### Computed change in volume per atom, density of states near the Fermi level and distance to the site's neighbours of point defects in crystals that contain titanium

The change in volume per atom, density of states near the Fermi level and distance to the site's neighbours in the following table are calculated values. They were obtained with r2SCAN+rVV10 in VASP for 12 point defects in crystals that contain titanium.

| crystal | crystal structure | defect | change in volume (%) | DOS within 0.4 eV of the Fermi level (states/eV per atom) | mean distance to neighbours (Å) |
|---|---|---|---|---|---|
| Hf2Ti2WC5 | R3m | 20% B | 2.1 | 0.285 | 2.308 |
| Ti5Ge3 | P6_3/mcm | Ta-doped, cell of 32 atoms | 0.5 | 0.658 | 2.679 |
| TiCd | P4/nmm | 25% Pb | 5.7 | 0.673 | 3.116 |
| Hf2TiNbN4 | Pmn2_1 | 25% Na | −0.2 | 0.243 | 2.299 |
| TiMoSe4 | P-6m2 | 25% As | −1.1 | 0.545 | 2.513 |
| Ti2Ta3C5 | C2/m | 16.7% Nb | 0.1 | 0.287 | 2.225 |
| ZrTiN2 | P4/mmm | 25% O | 0.3 | 0.509 | 2.240 |
| TiTaNb2C2 | P3m1 | 16.7% W | −0.3 | 0.451 | 2.112 |
| TiCrP | P-62m | 11.1% As | 1.3 | 0.607 | 2.364 |
| TiBrO | Pmmn | 25% Te | 5.8 | 0.589 | 2.604 |
| TiAs | P6_3/mmc | Pb-doped, cell of 32 atoms | 1.6 | 0.533 | 2.796 |
| Zr2HfTi2N5 | R3m | 20% S | 10.4 | 0.437 | 2.601 |

The distance to the site's neighbours and the density of states near the Fermi level tend to move together in this table, although not every pair of crystals follows the pattern. Hf2Ti2WC5 with 20% B and TiTaNb2C2 with 16.7% W go against this tendency. The distance to the site's neighbours is 2.308 Å for Hf2Ti2WC5 with 20% B and 2.112 Å for TiTaNb2C2 with 16.7% W, so it is larger for Hf2Ti2WC5 with 20% B, but the density of states near the Fermi level of Hf2Ti2WC5 with 20% B is lower: 0.285 states/eV per atom compared with 0.451 states/eV per atom. Comparing Pb-doped TiAs with TiCrP with 11.1% As gives another case of this kind. Of the two, Pb-doped TiAs has the larger distance to the site's neighbours (2.796 Å, compared with 2.364 Å), yet its density of states near the Fermi level (0.533 states/eV per atom) is lower than that of TiCrP with 11.1% As (0.607 states/eV per atom). The distance to the site's neighbours is practically the same for Ti2Ta3C5 with 16.7% Nb (2.225 Å) and for ZrTiN2 with 25% O (2.240 Å). Even so, the density of states near the Fermi level of Ti2Ta3C5 with 16.7% Nb is 0.287 states/eV per atom and that of ZrTiN2 with 25% O is 0.509 states/eV per atom. If you split the table into the 3 crystals that contain hafnium and the rest, the mean density of states near the Fermi level is 0.322 states/eV per atom for the first group and 0.539 states/eV per atom for the second. Of all crystals in the table, TiCd with 25% Pb has the highest density of states near the Fermi level (0.673 states/eV per atom), and Hf2TiNbN4 with 25% Na has the lowest density of states near the Fermi level (0.243 states/eV per atom).